This table collects 16 films that contain zinc. Their density of states near the Fermi level and work function were calculated with VASP at the PBE level.

```
crystal,crystal structure,film,DOS within 0.2 eV of the Fermi level (states/eV per atom),work function (eV)
ZnCuS4(001),P2_1/c,11.9 Å,0.39,5.2
Li2MgZnAg4(10-10),R-3m,3.9 Å,0.34,3.5
Hf4ZnSi(100),I422,6.6 Å,1.06,3.1
Mg2ZnAg(110),Heusler,9.4 Å,0.37,4.0
Mg2ZnPd(110),Heusler,4.6 Å,0.53,3.7
SrZnAlSi2(11-20),P3m1,4.2 Å,1.04,4.1
ZnAl4Cu(100),I422,9.3 Å,0.40,4.1
Nb2Zn3Cd3(111),–,"9 Å, Cd at the surface",0.71,4.3
Zn2NiPd(110),Pmmm,6.5 Å,0.39,4.7
ZnHgPd2(101),–,"9 Å, Hg at the surface",0.29,4.6
ZnFeNi2(110),–,"8 Å, Fe at the surface",0.71,4.6
ZnAl2Ni(100),P2_1/m,6.2 Å,0.46,4.1
KZn2Ga2(100),P4/nmm,8.9 Å,0.52,3.4
ZnPd3(0001),P6_3/mmc,4.5 Å,1.02,4.9
Zr10Zn3Au2(100),–,"8 Å, Au at the surface",1.18,3.6
ZnGa3Au4(001),–,"13 Å, Zn at the surface",0.32,4.2
```

- The highest density of states near the Fermi level in this set belongs to Zr10Zn3Au2(100) (1.18 states/eV per atom). The lowest belongs to ZnHgPd2(101) (0.29 states/eV per atom).
- For these crystals, density of states near the Fermi level and work function vary largely independently of each other.
- With a density of states near the Fermi level of 1.06 states/eV per atom for Hf4ZnSi(100) and 1.04 states/eV per atom for SrZnAlSi2(11-20), the two are almost equal in density of states near the Fermi level. Their work function values, 3.1 eV and 4.1 eV, are not.